## Computed elastic constant C33, effective hole mass, heat capacity at 300 K and c-axis lattice thermal conductivity at 300 K for a set of crystals of space group I-42d

This table gives elastic constant C33, effective hole mass, heat capacity at 300 K and c-axis lattice thermal conductivity at 300 K for 7 crystals of space group I-42d. The values are not measured. They were calculated with PBEsol, using VASP 6.6.1.

| crystal | C33 (GPa) | hole mass (mₑ) | isobaric heat capacity at 300 K (J/(K·mol of atoms)) | c-axis lattice thermal conductivity at 300 K (W/(m K)) |
|---|---|---|---|---|
| SiS2 | 48.3 | 1.03 | 20.6 | 12 |
| GaAlP2 | 131.0 | 0.28 | 21.3 | 39 |
| MgGeAs2 | 67.5 | 0.13 | 23.1 | 9 |
| MgGeP2 | 78.6 | 0.27 | 21.8 | 17 |
| LiPN2 | 204.0 | 1.21 | 14.6 | 43 |
| MgGeN2 | 176.9 | 0.53 | 17.4 | 62 |
| CuPN2 | 355.2 | 1.74 | 16.3 | 17 |

The effective hole mass is largest for CuPN2, at 1.74 mₑ, and smallest for MgGeAs2, at 0.13 mₑ. The table shows a tendency for the effective hole mass to decrease as the heat capacity at 300 K increases. Some crystals do not fit this tendency. Compare SiS2 and MgGeN2. SiS2 has the higher heat capacity at 300 K, 20.6 J/(K·mol of atoms) against 17.4 J/(K·mol of atoms). Its effective hole mass, however, is larger: 1.03 mₑ against 0.53 mₑ.